# Band gap and effective electron mass for a set of crystals that contain bromine

We calculated band gap and effective electron mass for 7 crystals that contain bromine with LDA. FLEUR was used for all runs. The results are listed below. All structures had first been relaxed using rev-vdW-DF2.

| crystal | structure | band gap (eV) | electron mass (mₑ) |
|---|---|---|---|
| CdPb2Br6 | P3m1 | 2.1 | 0.39 |
| PbBr2 | R-3m | 2.3 | 0.42 |
| CdPbBr4 | P2/m | 2.5 | 0.64 |
| SnPbBr4 | P2/m | 1.8 | 0.37 |
| SnPbBr4 | C2/m | 1.9 | 0.40 |
| Ca3SnBr8 | P3m1 | 2.2 | 0.48 |
| CdGe2Br6 | P-3m1 | 2.0 | 0.32 |

Where the effective electron mass is larger, the band gap is mostly larger too. An exception: SnPbBr4 (P2/m) has a larger effective electron mass than CdGe2Br6 (0.37 mₑ against 0.32 mₑ), yet its band gap of 1.8 eV is smaller than the 2.0 eV of CdGe2Br6. CdPbBr4 and SnPbBr4 (P2/m) mark the two ends of the band gap range. The value is 2.5 eV for CdPbBr4 and 1.8 eV for SnPbBr4 (P2/m). The mean band gap is 2.0 eV for crystals that contain tin, of which there are 3. For the rest it is 2.2 eV. With LDA, the calculated band gaps are usually below the measured ones.